Table of Fermi velocity and density of states near the Fermi level for crystals that contain ruthenium

Calculations with MS2, run in GPAW 26.7.0, provide the Fermi velocity and density of states near the Fermi level of the 6 crystals that contain ruthenium below. The geometries rest on a prior relaxation with PBEsol, a different method from the one used for the values. The calculations do not produce the mean atomic mass. The formula alone determines it.

<table>
<tr><th>crystal</th><th>mean atomic mass (u)</th><th>mean Fermi velocity (×10⁵ m/s)</th><th>DOS within 0.2 eV of the Fermi level (states/eV per atom)</th></tr>
<tr><td>AlGaIrRu (P4mm)</td><td>97.50</td><td>6.2</td><td>0.4</td></tr>
<tr><td>ZrRu (CsCl type)</td><td>96.15</td><td>8.0</td><td>0.3</td></tr>
<tr><td>MgZrInRu (P4mm)</td><td>82.85</td><td>4.3</td><td>0.5</td></tr>
<tr><td>TiRu (CsCl type)</td><td>74.47</td><td>7.5</td><td>0.2</td></tr>
<tr><td>ScRu (CsCl type)</td><td>73.01</td><td>6.2</td><td>0.7</td></tr>
<tr><td>AlRu (CsCl type)</td><td>64.03</td><td>5.6</td><td>0.8</td></tr>
</table>

The table shows a tendency for the density of states near the Fermi level to be lower when the Fermi velocity is higher. Compared with TiRu, ZrRu has a higher Fermi velocity (8.0 ×10⁵ m/s against 7.5 ×10⁵ m/s) and still a density of states near the Fermi level that is higher (0.3 states/eV per atom against 0.2 states/eV per atom).